Point defects in crystals that contain oxygen compared by maximum atomic spin moment and maximum gap near the Fermi level

The table lists the maximum atomic spin moment and maximum gap near the Fermi level of 9 point defects in crystals that contain oxygen, calculated with vdW-DF-cx in SIESTA. The geometries used here come from relaxations with r2SCAN.

```
crystal    crystal structure                                      defect  max. spin moment of an atom (μB)  max. gap near the Fermi level (eV)
Y2O3                    Ia-3                  Ba-doped, cell of 40 atoms                               0.1                                4.05
CaH2CClO3               C2/m                  Sc-doped, cell of 32 atoms                               0.2                                3.04
SnSiO4                  P2_1                  Bi-doped, cell of 24 atoms                               0.2                                1.92
Sc2Si2O7                C2/m                  Pb-doped, cell of 33 atoms                               0.3                                3.21
SrTiO3                I4/mcm                   N-doped, cell of 40 atoms                               0.5                                1.42
Al2SiO5                  P-1  Al vacancy (site 4 of 4), cell of 31 atoms                               0.6                                5.22
SnO2                I4_1/amd                   N-doped, cell of 30 atoms                               0.9                                1.16
Ta2O5                   Cmmm                   C-doped, cell of 28 atoms                               1.4                                0.54
BiFeO3                   R3c                  Cr-doped, cell of 30 atoms                               3.7                                0.58
```

- The maximum atomic spin moment ranges from 0.1 μB for Ba-doped Y2O3 to 3.7 μB for Cr-doped BiFeO3.
- The maximum atomic spin moment tends to fall as the maximum gap near the Fermi level rises.
- Compare the Al vacancy in Al2SiO5 with Bi-doped SnSiO4: the maximum gap near the Fermi level is 5.22 eV and 1.92 eV respectively, so the Al vacancy in Al2SiO5 has the larger maximum gap near the Fermi level, yet its maximum atomic spin moment is larger (0.6 μB against 0.2 μB).